# Exercise on indium-doped crystals that contain nitrogen: substitution energy, change in volume per atom and gap between filled and empty levels

Using VASP 6.6.1 at the r2SCAN level, we computed the substitution energy, change in volume per atom and gap between filled and empty levels of 8 indium-doped crystals that contain nitrogen. The table collects these results.

| crystal | crystal structure | defect | substitution energy (eV) | change in volume (%) | gap between filled and empty levels (eV) |
|---|---|---|---|---|---|
| BN | zinc blende | In-doped, cell of 54 atoms | 10.3 | 5.306 | 4.496 |
| Hf3Si3N8 | C2 | In-doped, cell of 28 atoms | 2.0 | 4.529 | 0.000 |
| SiGe4SnN8 | I-4 | In-doped, cell of 28 atoms | 1.8 | 3.163 | 0.361 |
| CuBC4N4 | P-43m | In-doped, cell of 40 atoms | 4.6 | 2.636 | 0.000 |
| Sc3AlN4 | I4/mmm | In-doped, cell of 32 atoms | 2.5 | 2.274 | 0.884 |
| Al4Ga2P3N3 | P3m1 | In-doped, cell of 48 atoms | 1.3 | 1.060 | 0.000 |
| NaSnN | P6_3mc | In-doped, cell of 24 atoms | 0.7 | 0.829 | 0.669 |
| GeSnN2 | Ima2 | In-doped, cell of 32 atoms | 0.4 | -0.424 | 0.000 |

Compare the substitution energy with the change in volume per atom: where one is higher, the other is usually larger too. The tendency does not hold for In-doped CuBC4N4 and In-doped Hf3Si3N8. The substitution energy of In-doped CuBC4N4 is higher, 4.6 eV against 2.0 eV, but its change in volume per atom, 2.636 %, is smaller than that of In-doped Hf3Si3N8, 4.529 %. Another case that goes against the trend involves In-doped Sc3AlN4 and In-doped SiGe4SnN8. Although the substitution energy of In-doped Sc3AlN4 (2.5 eV) is higher than that of In-doped SiGe4SnN8 (1.8 eV), the change in volume per atom of In-doped Sc3AlN4 (2.274 %) is smaller than that of In-doped SiGe4SnN8 (3.163 %). No crystal in the table exceeds In-doped BN in change in volume per atom (5.306 %), and none falls below In-doped GeSnN2 (-0.424 %). All defects here are neutral. Their energies refer to atoms exchanged with the pure elements.